**Results for crystals of space group P2_1/c: band gap, effective hole mass and volume per atom**

We computed the band gap, effective hole mass and volume per atom of 16 crystals of space group P2_1/c at the r2SCAN level in VASP 6.6.1, and the table gathers the values. We include the mean atomic mass for reference. It is obtained from the formula, not computed.

| crystal | band gap (eV) | mean atomic mass (u) | hole mass (mₑ) | volume per atom (Å³) |
|---|---|---|---|---|
| MgAs4 | 0.34 | 64.80 | 0.3 | 23.402 |
| MgAs2P2 | 0.41 | 47.22 | 0.3 | 21.587 |
| ZnSnN2 | 0.48 | 53.03 | 0.2 | 14.166 |
| IrP2 | 0.72 | 84.72 | 0.4 | 15.285 |
| InAgBr4 | 1.03 | 90.38 | 1.3 | 29.448 |
| RbAuCl4 | 1.67 | 70.71 | 2.9 | 30.375 |
| CaMgTe4 | 1.71 | 95.80 | 0.6 | 32.743 |
| RbBSe3 | 1.88 | 66.64 | 1.2 | 27.705 |
| NbAlO4 | 1.97 | 30.65 | 1.6 | 9.407 |
| Na3BN2 | 2.26 | 17.97 | 3.3 | 13.540 |
| YNbO4 | 2.58 | 40.97 | 3.7 | 13.115 |
| RbBS3 | 2.72 | 38.49 | 1.6 | 23.873 |
| HfSiO4 | 3.67 | 45.10 | 2.0 | 9.900 |
| LiCO2 | 3.71 | 12.74 | 1.8 | 9.239 |
| LaLuAl2O6 | 3.85 | 46.38 | 1.5 | 12.889 |
| YScAl2O6 | 3.89 | 28.38 | 1.3 | 11.474 |

Crystals with a higher mean atomic mass mostly show a larger volume per atom too, although not every pair need follow this. ZnSnN2 and RbBS3 run against this pattern. ZnSnN2 has the higher mean atomic mass (53.03 u vs. 38.49 u), and still its volume per atom, 14.166 Å³, is smaller than the 23.873 Å³ found for RbBS3.